The table below lists the formation energy and maximum atomic spin moment of 10 crystals of three elements, calculated with PBEsol in Quantum ESPRESSO 7.5. The mean atomic mass is obtained from the composition and does not depend on the calculations.

| crystal | structure | mean atomic mass (u) | formation energy (eV/atom) | max. spin moment of an atom (μB) |
|---|---|---|---|---|
| MnNiTe2 | P-3m1 | 92 | -0.0971 | 3.358 |
| MnNi3Pt2 | P4/mmm | 104 | -0.0409 | 3.277 |
| FeCoNi2 | Heusler | 58 | 0.1322 | 2.736 |
| Fe3Co4Ni5 | P2/m | 58 | -0.0486 | 2.693 |
| Fe3Co2Ni3 | P-4m2 | 58 | -0.0271 | 2.647 |
| MgCr2O4 | spinel | 27 | -2.2429 | 2.418 |
| Co2NiRh | R-3m | 70 | 0.0848 | 1.865 |
| Ti3Cr2N5 | C2/m | 32 | -1.4057 | 1.820 |
| SrNiO2 | Pnma | 45 | -1.7146 | 0.958 |
| Nb3VO8 | C222 | 38 | -2.5667 | 0.607 |

No crystal in the table exceeds the maximum atomic spin moment of MnNiTe2, which is 3.358 μB, and none falls below that of Nb3VO8, which is 0.607 μB. There is a general tendency for the maximum atomic spin moment to be larger in crystals with a higher mean atomic mass. The tendency does not hold for SrNiO2 and MgCr2O4: with 45 u the mean atomic mass of SrNiO2 is higher than the 27 u of MgCr2O4, while the maximum atomic spin moment of SrNiO2, 0.958 μB, is smaller than that of MgCr2O4, 2.418 μB. The comparison of Co2NiRh with FeCoNi2 gives a further counterexample. Here Co2NiRh has the higher mean atomic mass (70 u versus 58 u), and its maximum atomic spin moment, at 1.865 μB, is nevertheless smaller than the value of 2.736 μB for FeCoNi2. Dividing the table into the 3 crystals that contain oxygen and the remainder gives mean maximum atomic spin moments of 1.328 μB and 2.628 μB, respectively.